In this exercise we look at 12 point defects in crystals that contain gallium. For each one, the maximum shift of a host atom and outward shift of the neighbours were calculated with SevenNet-0, using SevenNet 0.13.0.

| crystal | crystal structure | defect | max. shift of a host atom (Å) | mean outward shift of neighbours (Å) |
|---|---|---|---|---|
| Al8GaInAs10 | Cm | As vacancy (site 8 of 10), cell of 39 atoms | 0.6 | -0.431 |
| Al2Ga3As5 | R3m | Al vacancy (site 1 of 2), cell of 29 atoms | 0.3 | -0.260 |
| LuGaFeO4 | R3m | Ga-on-Lu antisite, cell of 28 atoms | 0.2 | -0.137 |
| GaN | zinc blende | N vacancy, cell of 31 atoms | 0.1 | -0.136 |
| AlGa4In3P8 | Pm | Ga-on-In antisite (site 2 of 3), cell of 32 atoms | 0.2 | -0.119 |
| Al4GaInN6 | P3m1 | N vacancy (site 6 of 6), cell of 35 atoms | 0.2 | -0.002 |
| GaF3 | R-3c | Ga vacancy, cell of 31 atoms | 0.4 | 0.008 |
| GaIn2SbAs2 | P3m1 | As-on-Ga antisite, cell of 24 atoms | 0.1 | 0.044 |
| MnGa4 | Im-3m | Ga-on-Mn antisite, cell of 30 atoms | 0.1 | 0.091 |
| Ga2SbP | P3m1 | Sb-on-P antisite, cell of 36 atoms | 0.2 | 0.211 |
| Ga3InN4 | P3m1 | Ga vacancy (site 3 of 3), cell of 31 atoms | 0.3 | 0.278 |
| Al5GaN6 | P3m1 | Al vacancy (site 4 of 5), cell of 47 atoms | 0.3 | 0.292 |

Comparing outward shift of the neighbours with maximum shift of a host atom, we find no clear relation between the two in this table. If we sort by outward shift of the neighbours, the Al vacancy in Al5GaN6 comes out on top with 0.292 Å and the As vacancy in Al8GaInAs10 ends up last with -0.431 Å.